Table of density of states near the Fermi level, change in volume per atom and substitution energy for zirconium-doped crystals

Here we list 11 zirconium-doped crystals together with their density of states near the Fermi level, change in volume per atom and substitution energy. The values are results of r2SCAN calculations that we run in VASP.

```
crystal	crystal structure	defect	DOS within 0.4 eV of the Fermi level (states/eV per atom)	change in volume (%)	substitution energy (eV)
Sr5Mg	R32	Zr-doped, cell of 24 atoms	1.266	-4.03	2.3
LaAu	Cmcm	Zr-doped, cell of 24 atoms	0.756	-2.40	1.2
SrPd5	P6/mmm	Zr-doped, cell of 36 atoms	0.790	-1.11	0.4
HfTa2C3	I4/mmm	Zr-doped, cell of 30 atoms	0.279	0.33	0.3
HfZn2	cubic Laves	Zr-doped, cell of 24 atoms	0.876	0.36	-0.2
TaC	rock salt	Zr-doped, cell of 54 atoms	0.299	0.55	-0.9
ScCu2N2Cl	P-6m2	Zr-doped, cell of 24 atoms	0.741	0.93	-0.7
TiIr3	Cu3Au type	Zr-doped, cell of 32 atoms	0.710	1.06	0.0
TiB2	P6/mmm	Zr-doped, cell of 54 atoms	0.131	1.29	0.7
TiSi	Cmmm	Zr-doped, cell of 32 atoms	0.550	1.75	0.2
Hf2TiC3	P-3m1	Zr-doped, cell of 24 atoms	0.127	2.14	0.0
```

At the top of the range for change in volume per atom stands Zr-doped Hf2TiC3 with 2.14 %. At the bottom stands Zr-doped Sr5Mg with -4.03 %. Crystals with a larger change in volume per atom mostly have a lower density of states near the Fermi level. The tendency does not hold for Zr-doped ScCu2N2Cl and Zr-doped HfTa2C3. With 0.93 % against 0.33 %, Zr-doped ScCu2N2Cl has the larger change in volume per atom, yet its density of states near the Fermi level (0.741 states/eV per atom) is higher than that of Zr-doped HfTa2C3 (0.279 states/eV per atom).